This file holds formation energy and mean nearest-neighbour distance for 18 crystals of space group I-4m2. The values come from MACE-MPA-0 calculations run in MACE 0.3.16.

```
crystal     formation energy (eV/atom)  mean nearest-neighbour distance (Å)
AlGa4As4P                        -0.39                                 2.45
LaTaZn2N4                        -0.58                                 2.16
NbAl2Ni                          -0.30                                 2.67
BaCuRuAs2                        -0.50                                 2.65
SrFePdGe2                        -0.48                                 2.65
TiNbSiGeO8                       -2.54                                 1.77
Ni3Pd3Sb2                        -0.24                                 2.68
Cd2HgTe2Se                       -0.43                                 2.80
HfTiO4                           -3.46                                 2.00
SnBiSbTe4                        -0.14                                 3.09
CaLiNiP2                         -0.85                                 2.47
Ga3PN2                           -0.29                                 2.07
GeBiSbSe4                        -0.20                                 2.85
K2LaNdO4                         -2.67                                 2.42
Lu2TaNbO8                        -3.27                                 1.93
In3As2P                          -0.24                                 2.64
In2CuSbSe2                       -0.31                                 2.61
In3Sb2N                           0.15                                 2.55
```

Sorting by formation energy roughly sorts by mean nearest-neighbour distance too. Crystals with a higher formation energy mostly have a larger mean nearest-neighbour distance. Compare In3Sb2N and Cd2HgTe2Se. In3Sb2N has the higher formation energy, 0.15 eV/atom against -0.43 eV/atom. But its mean nearest-neighbour distance is smaller, 2.55 Å against 2.80 Å. This also happens for Ga3PN2 and BaCuRuAs2. Ga3PN2 has a higher formation energy than BaCuRuAs2 (-0.29 eV/atom vs. -0.50 eV/atom). Its mean nearest-neighbour distance is still smaller than that of BaCuRuAs2 (2.07 Å vs. 2.65 Å). In3Sb2N has the highest formation energy in the table, 0.15 eV/atom. HfTiO4 has the lowest formation energy, -3.46 eV/atom.